This table covers 9 crystals that contain potassium. For each, it gives the Poisson's ratio, density, static permittivity and Young's modulus, calculated with LDA in VASP.

| crystal | structure | Poisson's ratio | density (g/cm³) | static relative permittivity | Young's modulus (GPa) |
|---|---|---|---|---|---|
| Cs5KCl6 | C2/m | 0.26 | 4.17 | 9.97 | 35.77 |
| CsK3Cl4 | Im-3m | 0.26 | 3.07 | 9.04 | 38.33 |
| KCl | CsCl type | 0.27 | 2.57 | 6.93 | 40.53 |
| CsK2Cl3 | C2/m | 0.27 | 3.24 | 9.25 | 35.76 |
| KNaTe | P4/nmm | 0.28 | 3.26 | 8.28 | 27.79 |
| K2SnBi2S6 | P-31m | 0.28 | 4.63 | 22.68 | 46.74 |
| K2S | antifluorite | 0.30 | 1.96 | 5.78 | 27.88 |
| K2SnBiAsS6 | P3 | 0.31 | 4.03 | 19.03 | 41.34 |
| CsKHI | P4mm | 0.38 | 3.18 | 7.29 | 8.87 |

The static permittivity is highest for K2SnBi2S6, at 22.68, and lowest for K2S, at 5.78. The density largely follows the static permittivity. Crystals with a higher static permittivity mostly show a higher density. Compare CsK3Cl4 with KNaTe. The static permittivity of CsK3Cl4 is higher, at 9.04 against 8.28. But its density is lower, at 3.07 g/cm³ against 3.26 g/cm³.